The formation energy and density of states near the Fermi level reported here for 10 crystals of space group P4/nmm are calculated values. They were obtained with GPAW, using PBEsol.

| crystal | formation energy (eV/atom) | DOS within 0.2 eV of the Fermi level (states/eV per atom) |
|---|---|---|
| CsHfSb | −0.313 | 1.060 |
| Ag2PdSn | −0.215 | 0.363 |
| SrMnIn2 | 0.073 | 0.845 |
| CaZr2Pb2 | 0.031 | 1.264 |
| LiLaBi2 | −0.791 | 0.311 |
| TaMoN | −0.897 | 0.251 |
| SrPd2As2 | −0.789 | 0.488 |
| SrPt2As2 | −0.760 | 0.559 |
| CoNi | 0.005 | 1.249 |
| In2BiF | −0.767 | 0.257 |

With 1.264 states/eV per atom, CaZr2Pb2 has the highest density of states near the Fermi level of all crystals in the table, whereas the density of states near the Fermi level of TaMoN is lowest, at 0.251 states/eV per atom. The formation energies and densities of states near the Fermi level in the table are broadly correlated: crystals with a higher formation energy mostly show a higher density of states near the Fermi level. An exception to this trend is Ag2PdSn: its formation energy is higher than that of SrPt2As2 (−0.215 eV/atom vs −0.760 eV/atom), yet its density of states near the Fermi level is lower (0.363 states/eV per atom vs 0.559 states/eV per atom).